I run G0W0@PBE calculations in VASP for 15 crystals that contain phosphorus, and the table shows the resulting minimum direct gaps. Before these calculations, PBE serves to relax the crystal structures. The mean atomic mass is not a calculated result. It follows from the formula alone.

| crystal | mean atomic mass (u) | minimum direct gap (eV) |
|---|---|---|
| K3P (P6_3/mmc) | 37.1 | 0.52 |
| Na2AuP (Cmcm) | 68.5 | 0.58 |
| Ga2AsP (P3m1) | 61.3 | 1.32 |
| LaZnPO (P4/nmm) | 62.8 | 1.44 |
| Ga5InP6 (Cm) | 54.1 | 1.85 |
| Al2GaAs2P (P3m1) | 50.8 | 1.87 |
| Ga3AsP2 (Imm2) | 57.7 | 1.89 |
| B3SbAsP (P3m1) | 43.3 | 2.09 |
| BaCa2AsP (P4mm) | 64.7 | 2.62 |
| Mg2PCl (P3m1) | 28.8 | 2.86 |
| Al5GaP6 (Cm) | 32.5 | 2.89 |
| Li3P (P6_3/mmc) | 12.9 | 2.97 |
| Al2AsP (R3m) | 40.0 | 2.99 |
| AlP (zinc blende) | 29.0 | 3.99 |
| ScPO4 (I-4) | 23.3 | 7.36 |

The minimum direct gap is largest for ScPO4, at 7.36 eV, and smallest for K3P, at 0.52 eV. On the whole, the mean atomic mass falls as the minimum direct gap rises: where the minimum direct gap is larger, the mean atomic mass tends to be lower. Against this tendency, BaCa2AsP has a larger minimum direct gap than K3P (2.62 eV against 0.52 eV) and yet a higher mean atomic mass (64.7 u against 37.1 u).